### Table of lattice parameter a and density for crystals of the Cu3Au type that contain rhenium

This entry covers 11 crystals of the Cu3Au type that contain rhenium. Their lattice parameter a and density were calculated with PBE, using VASP 6.6.1. The column of mean atomic mass comes from the formula, not from the calculations.

```
crystal  mean atomic mass (u)  a (Å)  density (g/cm³)
RePb3                     202  4.651             13.3
Re3Pb                     191  4.073             18.8
TlRe3                     191  4.042             19.2
HgRe3                     190  3.991             19.8
HfRe3                     184  4.031             18.7
Hf3Re                     180  4.296             15.1
Dy3Re                     168  4.607             11.5
YRe3                      162  4.111             15.5
Ba3Re                     150  5.253              6.9
Sc3Re                      80  4.318              6.6
Mg3Re                      65  4.143              6.0
```

A larger lattice parameter a usually goes with a lower density here. This is a tendency, not a strict rule. RePb3 has a larger lattice parameter a than Mg3Re, at 4.651 Å against 4.143 Å. Yet its density is higher, at 13.3 g/cm³ against 6.0 g/cm³.